Cadmium interstitials: defect formation energy and maximum shift of a host atom

The table lists defect formation energy and maximum shift of a host atom for 9 cadmium interstitials. All values were calculated with MACE-MPA-0+D3(BJ) in MACE 0.3.16.

```
crystal    crystal structure                                                                     defect  defect formation energy (eV)  max. shift of a host atom (Å)
Cd3HgSeS3               P3m1                                          Cd interstitial, cell of 33 atoms                          0.95                            2.7
Mg4ZnCdO6                 Cm                                          Cd interstitial, cell of 37 atoms                          3.81                            2.4
CdH2O2                 P-3m1  Cd interstitial, +1% biaxial strain in the (0001) plane, cell of 46 atoms                          2.28                            2.1
Zn2CdO3               Cmc2_1                                          Cd interstitial, cell of 25 atoms                          3.29                            2.0
ZnIn4CdO8              F-43m                                          Cd interstitial, cell of 29 atoms                          2.64                            1.7
Zn3Cd2S5                 R3m                                          Cd interstitial, cell of 31 atoms                          2.55                            0.3
Cd2I3Cl                 R-3m                                          Cd interstitial, cell of 25 atoms                          1.00                            0.3
Cd3TeSeS                P3m1                                          Cd interstitial, cell of 37 atoms                          1.19                            0.2
CdS              zinc blende                                          Cd interstitial, cell of 33 atoms                          1.98                            0.2
```

A mean maximum shift of a host atom of 2.0 Å holds for the 4 crystals that contain oxygen, against 0.7 Å for the rest. The defect formation energy and the maximum shift of a host atom of these crystals vary independently, as far as the table shows.